Calculated defect formation energy, maximum shift of a host atom and outward shift of the neighbours of indium vacancies in crystals that contain nitrogen

This table covers 13 indium vacancies in crystals that contain nitrogen. For each crystal it gives the defect formation energy, maximum shift of a host atom and outward shift of the neighbours. The values come from calculations with SevenNet-0, run in SevenNet 0.13.0.

```
crystal,crystal structure,defect,defect formation energy (eV),max. shift of a host atom (Å),mean outward shift of neighbours (Å)
Al3InN4,Pm-3m,"In vacancy, cell of 31 atoms",2.62,0.12,-0.041
Al3GaIn2N6,P3m1,"In vacancy (site 2 of 2), cell of 35 atoms",5.28,0.12,0.004
AlIn2N3,Cm,"In vacancy (site 3 of 4), cell of 35 atoms",5.39,0.17,0.029
Al2InN3,Cm,"In vacancy (site 1 of 2), cell of 35 atoms",5.45,0.12,0.044
Ga2InN3,P6_3mc,"In vacancy, cell of 35 atoms",5.35,0.23,0.055
ScIn3N4,P4/mmm,"In vacancy (site 2 of 2), −3% biaxial strain in the (001) plane, cell of 31 atoms",0.92,0.16,0.094
GaInN2,P3m1,"In vacancy (site 1 of 2), +2.4% biaxial strain in the (0001) plane, cell of 31 atoms",5.50,0.36,0.103
ScAl2InN4,P3m1,"In vacancy, cell of 31 atoms",4.96,0.30,0.114
GaIn3N4,P-43m,"In vacancy, cell of 31 atoms",6.12,0.17,0.149
InN,rock salt,"In vacancy, cell of 31 atoms",-0.29,0.15,0.152
Sc3GaIn3N7,R3m,"In vacancy (site 1 of 3), cell of 41 atoms",1.24,0.46,0.166
Ga2In2AsPN2,Pm,"In vacancy (site 1 of 4), cell of 23 atoms",1.64,0.40,0.323
AlIn5N6,R3,"In vacancy (site 1 of 3), cell of 23 atoms",5.61,0.71,0.345
```

Crystals with a larger maximum shift of a host atom mostly have a larger outward shift of the neighbours as well. The In vacancy in Ga2InN3 and the In vacancy in InN form an exception. The In vacancy in Ga2InN3 has the larger maximum shift of a host atom of the two, with 0.23 Å against 0.15 Å. Its outward shift of the neighbours, however, is smaller, with 0.055 Å against 0.152 Å.

We consider neutral defects only. Each energy assumes that atoms are exchanged with the pure elements.